## Table of maximum gap near the Fermi level and defect formation energy for point defects in crystals that contain oxygen

Recorded below are the maximum gap near the Fermi level and defect formation energy of 12 point defects in crystals that contain oxygen. Every value was calculated with PBE using SIESTA.

| crystal | crystal structure | defect | max. gap near the Fermi level (eV) | defect formation energy (eV) |
|---|---|---|---|---|
| ZrHfCd2O6 | R3 | Cd vacancy (site 1 of 2), cell of 29 atoms | 2.23 | 4.595 |
| Li2NbSbO6 | R3 | Li interstitial, cell of 41 atoms | 2.48 | -1.265 |
| MgZnO2 | R3m | Zn vacancy (site 1 of 2), cell of 31 atoms | 1.66 | 5.781 |
| Hf2SiGeO8 | I-4 | Hf vacancy (site 2 of 2), cell of 23 atoms | 4.57 | 17.244 |
| ZrHfO4 | P-4m2 | Zr vacancy, cell of 23 atoms | 3.19 | 15.928 |
| HfSn3O8 | Cmmm | H interstitial, cell of 25 atoms | 1.57 | 0.686 |
| ScAlO3 | R3c | Al vacancy, cell of 39 atoms | 4.23 | 11.619 |
| YTaO4 | P2/c | Y vacancy, cell of 23 atoms | 3.10 | 14.339 |
| Cu2O | Cmme | Cu vacancy (site 1 of 2), +2.4% biaxial strain in the (110) plane, cell of 23 atoms | 0.41 | 0.129 |
| Mg2SiO4 | spinel | Mg vacancy, cell of 55 atoms | 4.43 | 7.909 |
| ZrHfGe2O8 | I-4 | Cu interstitial, cell of 25 atoms | 1.36 | 5.336 |
| MgZn3O4 | I-42m | O vacancy, cell of 31 atoms | 1.39 | 4.393 |

Sorting the table by defect formation energy shows the maximum gap near the Fermi level increasing for the most part. The tendency fails for the Cu interstitial in ZrHfGe2O8 relative to the Li interstitial in Li2NbSbO6: the defect formation energy is higher for the Cu interstitial in ZrHfGe2O8 (5.336 eV, as against -1.265 eV), whereas the maximum gap near the Fermi level is smaller (1.36 eV, as against 2.48 eV). The Hf vacancy in Hf2SiGeO8 shows the highest defect formation energy in the table (17.244 eV), the Li interstitial in Li2NbSbO6 the lowest (-1.265 eV).

Defect energies are for neutral defects, with atoms exchanged with the pure elements.